Listed below are 10 crystals that contain gallium together with their density and mean nearest-neighbour distance. These quantities were computed at the PBE level, and Quantum ESPRESSO was used for all calculations.

| crystal | structure | density (g/cm³) | mean nearest-neighbour distance (Å) |
|---|---|---|---|
| YAlGaN3 | Cc | 4.8 | 1.973 |
| GaBiO3 | C2/m | 7.9 | 2.049 |
| Ga4SbN3 | P-43m | 5.9 | 2.131 |
| Al2GaBAs4 | P-42m | 4.3 | 2.285 |
| Ga3InSbAs3 | Pmm2 | 5.2 | 2.546 |
| LiGa | Fd-3m | 4.2 | 2.711 |
| GaIn5Sb6 | Pm | 5.4 | 2.809 |
| GaInBi2 | P3m1 | 6.8 | 2.840 |
| CaGa | Cmcm | 3.5 | 2.938 |
| GaIn2Te3 | Immm | 6.4 | 3.061 |

Among the crystals considered, GaBiO3 has the highest density, at 7.9 g/cm³, while the lowest density, 3.5 g/cm³, is obtained for CaGa. Within this set, the mean nearest-neighbour distance and the density appear to be unrelated.